## Calculated formation energy and mean nearest-neighbour distance for crystals that contain selenium

Calculated with PBEsol in VASP: formation energy and mean nearest-neighbour distance for 14 crystals that contain selenium. The mean atomic mass is fixed by the formula and is not a result of the runs.

```
crystal        structure  formation energy (eV/atom)  mean nearest-neighbour distance (Å)  mean atomic mass (u)
Mn3SeO6               R3                       −1.30                                 1.91                    34
Zn3CdSe2S2            Pm                       −0.68                                 2.37                    66
Zn5HgSe2S4          P3m1                       −0.64                                 2.35                    68
Al2CdSe4             I-4                       −0.77                                 2.44                    69
Zn6Cd6Te2SeS9       P31m                       −0.61                                 2.40                    70
AlInSe3              R-3                       −0.64                                 2.57                    76
MgAg2SnSe4         I-42m                       −0.44                                 2.58                    84
Zn3PbSe4           Pm-3m                       −0.32                                 2.76                    90
Zn3Hg3TeSe2S3       P31m                       −0.40                                 2.42                    98
ZnPb4SeS4             Cm                       −0.52                                 2.61                   110
Ta3SnSe6        P6_3/mcm                       −0.79                                 2.62                   114
Pd3Pt5Se8             P1                       −0.30                                 2.43                   120
BiSbTe2Se2          C2/m                       −0.16                                 2.71                   124
Hg5Se2S3             R3m                       −0.18                                 2.58                   126
```

A larger mean nearest-neighbour distance generally goes with a higher mean atomic mass here, though not in every case. One exception: the mean nearest-neighbour distance of Zn3PbSe4 is larger than that of Hg5Se2S3, 2.76 Å against 2.58 Å, yet its mean atomic mass, 90 u, is lower than 126 u.

Whether each crystal can be made is not shown by calculations of this kind, and some are known only on paper.